# Defect formation energy and maximum shift of a host atom of tellurium vacancies

Listed here are 12 tellurium vacancies with their defect formation energy and maximum shift of a host atom. The values come from calculations with MACE-MPA-0, run in MACE 0.3.16.

```
crystal	crystal structure	defect	defect formation energy (eV)	max. shift of a host atom (Å)
Zn2TeSe	P3m1	Te vacancy (site 2 of 3), cell of 35 atoms	2.9	0.9
Ge6Te5Se	Cm	Te vacancy (site 1 of 5), cell of 35 atoms	2.1	0.7
MoTeSe	–	Te vacancy, sheet, cell of 35 atoms	1.7	0.3
Ge2SnTe2Se	Cm	Te vacancy (site 2 of 2), cell of 23 atoms	1.7	2.3
Pb2TeS	R-3m	Te vacancy, cell of 27 atoms	1.6	0.3
CdTe	wurtzite	Te vacancy, cell of 35 atoms	1.6	0.8
AgBiTeSe	R3m	Te vacancy, cell of 27 atoms	1.3	1.5
MoTeS	–	Te vacancy, sheet, cell of 35 atoms	1.2	0.2
Sb4Te3Se3	–	Te vacancy (site 1 of 3), sheet, cell of 19 atoms	1.1	0.2
InBi2SbTe6	–	Te vacancy (site 6 of 6), sheet, cell of 19 atoms	0.8	0.2
LaTe3	–	Te vacancy (6-fold site), sheet, cell of 31 atoms	0.8	0.1
AsPTe3	–	Te vacancy (next to 3 P), sheet, cell of 29 atoms	0.5	0.3
```

In most cases, a crystal whose defect formation energy is higher also has a larger maximum shift of a host atom. The Te vacancy in MoTeSe runs against this tendency: its defect formation energy of 1.7 eV is higher than that of the Te vacancy in AgBiTeSe (1.3 eV), yet its maximum shift of a host atom, 0.3 Å, is smaller than the 1.5 Å of the Te vacancy in AgBiTeSe. The defects are neutral, and their energies are for atoms exchanged with the pure elements.